## Crystals of space group R3m: formation energies

Values of formation energies for 20 crystals of space group R3m are given below. They were calculated with Quantum ESPRESSO at the PBEsol level. Mean atomic mass comes from the chemical formula, not from the calculations.

| crystal | formation energy (eV/atom) | mean atomic mass (u) |
|---|---|---|
| Ga2Sb5N7 | 0.368 | 60.45 |
| Co2NiRuSi8 | −0.487 | 41.86 |
| Cd2Hg5Te7 | −0.190 | 151.50 |
| Ti3Co8W | −0.223 | 66.58 |
| HfNb2CrC4 | −0.515 | 58.04 |
| Zn2Al2CdO6 | −2.013 | 35.74 |
| GeS | −0.290 | 52.34 |
| AlGa3P3N | −0.387 | 42.88 |
| Mg3Cd2Se2S3 | −1.022 | 55.19 |
| Al3Ga4N7 | −0.992 | 32.71 |
| Sb3AsSe3 | −0.023 | 96.73 |
| AlIn4Sb2As3 | −0.142 | 95.45 |
| ZnBe2Cd2Te5 | −0.294 | 94.62 |
| Zn2In2CdO6 | −1.412 | 51.71 |
| HfTi6C2N5 | −1.659 | 39.98 |
| BaZn2Ni | −0.173 | 81.70 |
| Mg4HgSe2S3 | −1.103 | 55.19 |
| TiMoN2 | −0.932 | 42.96 |
| HgGeSb2 | 0.165 | 129.19 |
| Al2O3 | −2.999 | 20.39 |

Of all crystals listed, Ga2Sb5N7 has the highest formation energy (0.368 eV/atom) and Al2O3 the lowest (−2.999 eV/atom). Where the formation energy is higher, the mean atomic mass is mostly higher too. Compare Ga2Sb5N7 with Cd2Hg5Te7. The formation energy is 0.368 eV/atom for Ga2Sb5N7 and −0.190 eV/atom for Cd2Hg5Te7. The mean atomic mass is 60.45 u for Ga2Sb5N7 and 151.50 u for Cd2Hg5Te7, so Ga2Sb5N7 has the lower mean atomic mass despite its higher formation energy. The 3 crystals that contain oxygen have a mean formation energy of −2.141 eV/atom. The others have a mean of −0.465 eV/atom.